# Computed values of basal-plane phonon-limited resistivity at 300 K, density of states near the Fermi level, product of resistivity and mean free path and Drude plasma energy for crystals that contain copper

The table below lists the basal-plane phonon-limited resistivity at 300 K, density of states near the Fermi level, product of resistivity and mean free path and Drude plasma energy of 6 crystals that contain copper, as calculated with PBEsol in the unnamed code.

```
crystal           basal-plane phonon-limited resistivity at 300 K (μΩ cm)  DOS within 0.2 eV of the Fermi level (states/eV per atom)  resistivity × mean free path (×10⁻¹⁶ Ω m²)  Drude plasma energy (eV)
Al4CuW (I4/mmm)                                                     10.23                                                      0.149                                       24.02                       4.4
Al4CuMo (I4/mmm)                                                    10.88                                                      0.161                                       23.85                       4.3
AlCuPt2 (I4/mmm)                                                     5.22                                                      0.246                                       10.76                       6.8
InCu5 (P-62m)                                                        4.85                                                      0.302                                        8.45                       8.0
CuPd (R-3m)                                                          2.65                                                      0.482                                        8.00                       6.7
Ti3Cu2Mo (P-3m1)                                                    39.75                                                      1.080                                       10.01                       3.8
```

On the whole, a larger product of resistivity and mean free path is accompanied by a lower density of states near the Fermi level, though some exceptions occur. If Ti3Cu2Mo is compared with InCu5, the tendency is seen to be reversed. The product of resistivity and mean free path of Ti3Cu2Mo (10.01 ×10⁻¹⁶ Ω m²) is larger than that of InCu5 (8.45 ×10⁻¹⁶ Ω m²), whereas its density of states near the Fermi level (1.080 states/eV per atom) is higher than that of InCu5 (0.302 states/eV per atom).

The 3 crystals that contain aluminium have a mean density of states near the Fermi level of 0.185 states/eV per atom, whereas the mean for the others is 0.621 states/eV per atom. The density of states near the Fermi level ranges from 0.149 states/eV per atom for Al4CuW to 1.080 states/eV per atom for Ti3Cu2Mo.